**Crystals that contain gallium, with calculated effective hole mass and band gap**

The effective hole mass and band gap listed here for 10 crystals that contain gallium are calculated values. We obtained them with PBEsol+D3(BJ) in SIESTA. Before these calculations, all structures had been relaxed with PBEsol.

| crystal | structure | hole mass (mₑ) | band gap (eV) |
|---|---|---|---|
| AlGa6InN8 | Cm | 0.52 | 1.577 |
| AlGa5N6 | P3m1 | 0.51 | 2.208 |
| GaB2Sb3 | Cc | 0.18 | 0.431 |
| Al3Ga5As4P4 | R3m | 0.23 | 1.054 |
| GaAlAs2 | P-4m2 | 0.16 | 1.100 |
| Al2GaAsP2 | I-4m2 | 0.26 | 1.420 |
| AlGa7P8 | P-4m2 | 0.22 | 1.421 |
| AlGa2InAs4 | Pm | 0.08 | 0.311 |
| Al2GaAs3 | Cc | 0.19 | 1.431 |
| AlGaInAs3 | P1 | 0.12 | 0.715 |

Of the crystals listed, AlGa6InN8 has the largest effective hole mass (0.52 mₑ) and AlGa2InAs4 the smallest (0.08 mₑ). As a rule, the band gap is larger where the effective hole mass is larger. This is a tendency, not a strict law. Compare Al3Ga5As4P4 with Al2GaAs3. Although Al3Ga5As4P4 has the larger effective hole mass (0.23 mₑ, against 0.19 mₑ), its band gap of 1.054 eV is smaller than the 1.431 eV of Al2GaAs3.